This table gives calculated minimum direct gap and volume per atom for 9 crystals of space group C2/m. The method is PBE, and the calculations were done in Quantum ESPRESSO.

| crystal | minimum direct gap (eV) | volume per atom (Å³) |
|---|---|---|
| TlBiTeSe | 0.386 | 33.245 |
| TlBiSeO | 0.510 | 24.410 |
| Lu4ZrSe4O4 | 0.716 | 18.759 |
| Sc3InN4 | 1.445 | 11.857 |
| NaBiO2 | 1.644 | 17.974 |
| Ta2Zn2O7 | 3.577 | 13.951 |
| Sr2TaGaO6 | 4.165 | 12.570 |
| Y2O3 | 4.234 | 13.978 |
| MgH4Cl2O2 | 5.452 | 13.663 |

Crystals with a larger minimum direct gap tend to have a smaller volume per atom. Compare Y2O3 with Sc3InN4. With 4.234 eV against 1.445 eV, Y2O3 has the larger minimum direct gap. Its volume per atom, however, is larger, at 13.978 Å³ against 11.857 Å³. The volume per atom is largest for TlBiTeSe, at 33.245 Å³, and smallest for Sc3InN4, at 11.857 Å³. Taken as a group, the 3 crystals that contain selenium have a mean volume per atom of 25.471 Å³. The remaining crystals have a mean of 13.999 Å³.